## Crystals of space group P-3m1 that contain nickel and their calculated density of states near the Fermi level and mean nearest-neighbour distance

For 7 crystals of space group P-3m1 that contain nickel, the table reports density of states near the Fermi level and mean nearest-neighbour distance as obtained from calculations with r2SCAN+rVV10. These calculations were carried out in the unnamed plane-wave code. The column of mean atomic masses is derived from the formulas, not from the calculations.

| crystal | mean atomic mass (u) | DOS within 0.2 eV of the Fermi level (states/eV per atom) | mean nearest-neighbour distance (Å) |
|---|---|---|---|
| NiAuSn2 | 123.27 | 0.417 | 2.6239 |
| In3Ni2 | 92.37 | 0.309 | 2.6197 |
| Al3Ni2Rh | 50.21 | 0.539 | 2.4998 |
| AlNi2 | 48.12 | 0.558 | 2.3968 |
| Al3CoNi2 | 42.88 | 0.641 | 2.4457 |
| Al3Ni2 | 39.67 | 0.235 | 2.4167 |
| Co2NiSi6 | 38.34 | 0.209 | 2.2811 |

At 2.6239 Å, the mean nearest-neighbour distance of NiAuSn2 is the largest in the set. At 2.2811 Å, that of Co2NiSi6 is the smallest. Where the mean atomic mass is higher, the mean nearest-neighbour distance is usually larger as well. A counterexample is found in AlNi2 and Al3CoNi2. With 48.12 u against 42.88 u, AlNi2 has the higher mean atomic mass. With 2.3968 Å against 2.4457 Å, its mean nearest-neighbour distance is still smaller than that of Al3CoNi2.